The following table collects calculated distance to the site's neighbours and change in volume per atom for 10 lead-doped crystals. We obtain them with PBE in Quantum ESPRESSO.

| crystal | crystal structure | defect | mean distance to neighbours (Å) | change in volume (%) |
|---|---|---|---|---|
| InSb | zinc blende | Pb-doped, cell of 32 atoms | 2.979 | 1.2 |
| Ti2NbAlRu4 | R-3m | Pb-doped, cell of 32 atoms | 2.907 | 1.8 |
| Ru5Mo3 | Pmm2 | Pb-doped, +3% biaxial strain in the (001) plane, cell of 32 atoms | 2.878 | 0.7 |
| SrTiO3 | P4mm | Pb-doped, cell of 30 atoms | 2.837 | 1.1 |
| In2AsP | Cm | Pb-doped, cell of 24 atoms | 2.753 | 1.9 |
| AlInP2 | P-4m2 | Pb-doped, cell of 32 atoms | 2.715 | 1.4 |
| AlGaIn2P4 | P3m1 | Pb-doped, cell of 32 atoms | 2.701 | 2.7 |
| Cu5Ag3O4 | P2/m | Pb-doped, cell of 24 atoms | 2.442 | 2.9 |
| In2O3 | R-3c | Pb-doped, cell of 30 atoms | 2.332 | 1.9 |
| GaAlN2 | R3m | Pb-doped, cell of 28 atoms | 2.264 | 4.3 |

The change in volume per atom ranges from 0.7 % for Pb-doped Ru5Mo3 to 4.3 % for Pb-doped GaAlN2. In most cases, a crystal with a larger change in volume per atom shows a smaller distance to the site's neighbours. Pb-doped InSb runs against this tendency: its change in volume per atom is larger than that of Pb-doped Ru5Mo3 (1.2 % against 0.7 %), yet its distance to the site's neighbours is larger (2.979 Å against 2.878 Å). Splitting the table, we find a mean change in volume per atom of 2.5 % for the 4 crystals that contain aluminium and of 1.6 % for all others.